For 10 films with (110) faces that contain sulfur, the ionisation energy, band gap and electron affinity were calculated with PBE0@PBE using GPAW, and the results are collected in the table below. All structures were first relaxed with PBEsol and then used unchanged in the calculations.

| crystal | crystal structure | film | ionisation energy (eV) | band gap (eV) | electron affinity (eV) |
|---|---|---|---|---|---|
| ZnS(110) | zinc blende | 11.4 Å | 7.3 | 4.3 | 2.935 |
| CaSO4(110) | F-43m | 6.0 Å | 9.2 | 7.6 | 1.536 |
| Pb2SeS(110) | P4/mmm | 6.0 Å | 5.1 | 2.6 | 2.427 |
| CdS(110) | zinc blende | 12.5 Å | 7.0 | 3.1 | 3.871 |
| PtSnS4(110) | Imma | 5.1 Å | 6.6 | 1.6 | 5.008 |
| BaS(110) | rock salt | 11.4 Å | 4.8 | 3.3 | 1.458 |
| Pb3SeS2(110) | I4/mmm | 6.0 Å | 5.0 | 2.6 | 2.401 |
| Cd2As2SO6(110) | – | 11 Å, S at the surface | 8.2 | 4.0 | 4.169 |
| SiS2(110) | I-42d | 9.5 Å | 7.9 | 4.3 | 3.578 |
| In2TeS(110) | Pmn2_1 | 7.8 Å | 6.1 | 1.9 | 4.179 |

The band gap and the ionisation energy broadly move together: crystals with a larger band gap mostly show a higher ionisation energy. For BaS(110) and PtSnS4(110) the pattern is reversed: BaS(110) has the larger band gap (3.3 eV vs 1.6 eV) but the lower ionisation energy (4.8 eV vs 6.6 eV). In terms of band gap, the extremes are CaSO4(110) (7.6 eV) and PtSnS4(110) (1.6 eV).